## Minimum direct gaps across crystals that contain oxygen

Here are calculated minimum direct gaps for 12 crystals that contain oxygen. The calculations were done with mBJ in VASP 6.6.1. I used structures that had already been relaxed with PBEsol. I took the mean atomic mass straight from the formula, not from the calculations.

| crystal | minimum direct gap (eV) | mean atomic mass (u) |
|---|---|---|
| HfSnPb2O6 (P4/m) | 3.4 | 81 |
| HfO2 (I4_1/amd) | 6.4 | 70 |
| Ba2SnO4 (I4/mmm) | 4.5 | 65 |
| BaSrZr2O6 (Amm2) | 4.6 | 50 |
| V2AuSbO7 (C2) | 2.0 | 48 |
| Y2TaNbO8 (C2) | 4.7 | 48 |
| ScInCu2O4 (C2/m) | 1.6 | 44 |
| CaCu2O2 (I4_1/amd) | 1.9 | 40 |
| Mg2ZnSnO4 (I4mm) | 3.3 | 37 |
| HfSi3O8 (C222) | 6.3 | 33 |
| ZrSi2O6 (C222) | 6.5 | 27 |
| MgTiO3 (I4/mcm) | 3.3 | 24 |

Knowing the mean atomic mass of a crystal here tells you little about its minimum direct gap.